For 10 point defects in crystals that contain nitrogen, the distance to the site's neighbours and change in volume per atom were computed at the PBE level in Quantum ESPRESSO and are listed here.

| crystal | crystal structure | defect | mean distance to neighbours (Å) | change in volume (%) |
|---|---|---|---|---|
| YScN2 | P3m1 | Mn-doped, cell of 36 atoms | 2.2129 | -1.700 |
| Al3NO3 | R-3m | Si-doped, cell of 28 atoms | 2.2559 | 7.541 |
| WMoN2 | P3m1 | 12.5% In | 2.3756 | 2.083 |
| Al2Ga3InN6 | P3m1 | 16.7% C | 2.1258 | 0.922 |
| Al3In3P2N4 | P3m1 | 16.7% Ge | 2.1238 | 1.583 |
| InN | wurtzite | 25% C | 2.2250 | 1.827 |
| Zr2Hf2CN3 | R-3m | O-doped, cell of 32 atoms | 2.3795 | 0.126 |
| BN | zinc blende | 12.5% Zn | 1.8055 | 11.162 |
| Ga5As2PN2 | Cm | 20% Si | 1.7680 | -0.760 |
| MoSiN2 | P3m1 | 25% Sn | 2.0262 | 6.952 |

At the top of the range for distance to the site's neighbours was O-doped Zr2Hf2CN3 with 2.3795 Å. At the bottom was Ga5As2PN2 with 20% Si with 1.7680 Å. In this table, the change in volume per atom and the distance to the site's neighbours showed no clear relation to each other.